Crystals of space group I4mm: Poisson's ratio, shear modulus and bulk modulus

For 14 crystals of space group I4mm, the Poisson's ratio, shear modulus and bulk modulus were calculated with MACE-MPA-0, using MACE, and the results are collected in the following table.

\begin{tabular}{lrrr}
\hline
crystal & Poisson's ratio & shear modulus (GPa) & bulk modulus (GPa) \\
\hline
LaBiTeO2 & 0.36 & 22.7 & 75 \\
ZrHfN2O & 0.39 & 30.5 & 128 \\
Zr2HfCN2 & 0.24 & 165.0 & 261 \\
Hf2TiCN2 & 0.24 & 176.1 & 281 \\
La3BiCl4O4 & 0.32 & 24.1 & 59 \\
Hf3TiCN3 & 0.24 & 179.1 & 287 \\
KNa2AgO2 & 0.40 & 7.2 & 34 \\
NaLi2CuO2 & 0.29 & 28.5 & 60 \\
Sr4Pd8BiSbAs4P2 & 0.36 & 21.4 & 69 \\
HfTi2N2O & 0.32 & 100.5 & 252 \\
HfCrAlN3 & 0.29 & 112.7 & 237 \\
CoNiMoSi6 & 0.33 & 60.5 & 162 \\
ZrHfTiN3 & 0.29 & 130.1 & 269 \\
TiAl2RuW & 0.30 & 89.8 & 199 \\
\hline
\end{tabular}

The shear modulus ranges from 7.2 GPa for KNa2AgO2 to 179.1 GPa for Hf3TiCN3. In general, a higher shear modulus goes together with a higher bulk modulus. La3BiCl4O4 and Sr4Pd8BiSbAs4P2 form an exception: with shear modulus values of 24.1 GPa and 21.4 GPa, the bulk modulus of La3BiCl4O4 (59 GPa) is lower than that of Sr4Pd8BiSbAs4P2 (69 GPa). Another case that does not follow the tendency concerns NaLi2CuO2 and LaBiTeO2. NaLi2CuO2 has the higher shear modulus of the two (28.5 GPa compared with 22.7 GPa), whereas its bulk modulus is lower, at 60 GPa compared with 75 GPa for LaBiTeO2. For the 3 crystals that contain carbon, the shear modulus averages 173.4 GPa, against 57.1 GPa for the other crystals.

Calculations of this kind do not show whether all of these crystals can be made, and some of them exist only on paper.